Listed: ionisation energy, electron affinity and band gap of 14 films with (110) faces that contain selenium, computed with HSE06 in VASP. Structures were relaxed beforehand with PBE, not with the method used here.

| crystal | crystal structure | film | ionisation energy (eV) | electron affinity (eV) | band gap (eV) |
|---|---|---|---|---|---|
| PbSe(110) | rock salt | 11.0 Å | 4.741 | 4.20 | 0.5 |
| HgSe(110) | zinc blende | 15.5 Å | 5.794 | 5.12 | 0.7 |
| HgCdSe2(110) | Pmn2_1 | 11.4 Å | 6.034 | 4.54 | 1.5 |
| InCuSe2(110) | I-42d | 8.3 Å | 5.710 | 4.22 | 1.5 |
| ZnSe2(110) | Pa-3 | 6.7 Å | 5.642 | 4.00 | 1.6 |
| GaCuSe2(110) | I-42d | 8.0 Å | 5.880 | 3.88 | 2.0 |
| CdSe(110) | zinc blende | 10.9 Å | 6.259 | 4.17 | 2.1 |
| Zn3TeSe2(110) | – | 12 Å, Te at the surface | 5.670 | 3.40 | 2.3 |
| GeSe2(110) | I-42d | 15.0 Å | 6.814 | 4.47 | 2.3 |
| CaSe(110) | rock salt | 10.5 Å | 4.836 | 2.24 | 2.6 |
| ZnSe(110) | zinc blende | 16.2 Å | 6.330 | 3.72 | 2.6 |
| Zn3Se2S(110) | – | 12 Å, S at the surface | 6.377 | 3.71 | 2.7 |
| InAgSe2(110) | I-42d | 4.4 Å | 6.519 | 3.78 | 2.7 |
| Si7Se2S12(110) | – | 14 Å, Se at the surface | 7.028 | 3.93 | 3.1 |

A tendency is seen: as the electron affinity rises, the band gap mostly falls. The trend is not followed by Si7Se2S12(110) and Zn3TeSe2(110). The electron affinity of Si7Se2S12(110) is larger (3.93 eV, against 3.40 eV for Zn3TeSe2(110)), while the band gap of Si7Se2S12(110), at 3.1 eV, is larger than the 2.3 eV of Zn3TeSe2(110). Another exception is given by GeSe2(110) and ZnSe2(110). The electron affinity of GeSe2(110) is larger, at 4.47 eV against 4.00 eV, but its band gap of 2.3 eV is larger than that of ZnSe2(110), which is 1.6 eV. At 3.1 eV, the band gap of Si7Se2S12(110) is the largest in the table. The smallest is that of PbSe(110), at 0.5 eV.